### Films with (010) faces: electron affinity, ionisation energy and minimum direct gap

The table below lists the electron affinity, ionisation energy and minimum direct gap of 9 films with (010) faces. I calculated all values with PBE+D3 in CP2K 2026.2. All structures were first relaxed with PBEsol, and the calculations start from those.

```
crystal,crystal structure,film,electron affinity (eV),ionisation energy (eV),minimum direct gap (eV)
BiF3(010),Pnma,10.8 Å,3.9,8.53,4.607
SiGeO4(010),Pmn2_1,17.3 Å,5.2,8.28,3.038
GaAlN2(010),Cm,6.3 Å,3.5,5.88,2.380
MgZn3O4(010),Cm,8.1 Å,4.1,5.86,1.739
CsPbBr3(010),Pnma,9.1 Å,2.6,5.80,3.207
Li2Ga2Se3S(010),Cm,5.9 Å,4.3,5.80,1.548
InAlN2(010),Pna2_1,10.0 Å,4.2,5.55,1.340
SiGe2Sn(010),Fmm2,"14.8 Å, H-capped",4.1,4.42,0.427
SrCa3O4(010),C2/m,8.6 Å,1.4,3.34,1.987
```

The minimum direct gap and the ionisation energy largely move in step: the larger the one, the higher the other, as a rule. CsPbBr3(010) and GaAlN2(010) break the pattern. With 3.207 eV, CsPbBr3(010) has the larger minimum direct gap (against 2.380 eV for GaAlN2(010)), while its ionisation energy of 5.80 eV is lower than the 5.88 eV of GaAlN2(010).